The workflow computed maximum gap near the Fermi level and change in volume per atom for 12 point defects in crystals that contain boron. It used r2SCAN as the method and VASP as the program. The results are collected in the following table.

\begin{tabular}{lrrrr}
\hline
crystal & crystal structure & defect & max. gap near the Fermi level (eV) & change in volume (\%) \\
\hline
BN & zinc blende & Cl-doped, cell of 32 atoms & 3.0 & 6.20 \\
LiBO2 & P2\_1/c & Cl-doped, cell of 32 atoms & 2.6 & 7.53 \\
Ga2B3N5 & Cm & Sn-doped, cell of 30 atoms & 2.5 & 3.12 \\
AlBO3 & R-3c & 4.17\% P & 2.1 & 5.34 \\
CuBS2 & I-42d & Be-doped, cell of 32 atoms & 2.0 & 1.74 \\
AlGaB4N6 & Pm & Si-doped, cell of 24 atoms & 1.1 & 4.09 \\
LiBC & P6\_3/mmc & Ge-doped, cell of 54 atoms & 1.0 & 3.51 \\
AlBN2 & Pm & C-doped, cell of 32 atoms & 0.8 & 1.96 \\
BP & wurtzite & Hg-doped, cell of 72 atoms & 0.8 & 2.49 \\
Mg3BN3 & P6\_3/mmc & Te-doped, cell of 42 atoms & 0.7 & 3.15 \\
B6AsP5 & Cm & 20\% Si & 0.6 & 1.46 \\
B2PN & R3m & Ge-doped, cell of 28 atoms & 0.3 & 0.78 \\
\hline
\end{tabular}

In this table, a larger change in volume per atom tends to go with a larger maximum gap near the Fermi level. The tendency has exceptions. Te-doped Mg3BN3 and Be-doped CuBS2 are an example of an exception. Although the change in volume per atom of Te-doped Mg3BN3 is larger, at 3.15 % against 1.74 %, its maximum gap near the Fermi level is smaller, at 0.7 eV against 2.0 eV. The maximum gap near the Fermi level is largest for Cl-doped BN (3.0 eV) and smallest for Ge-doped B2PN (0.3 eV).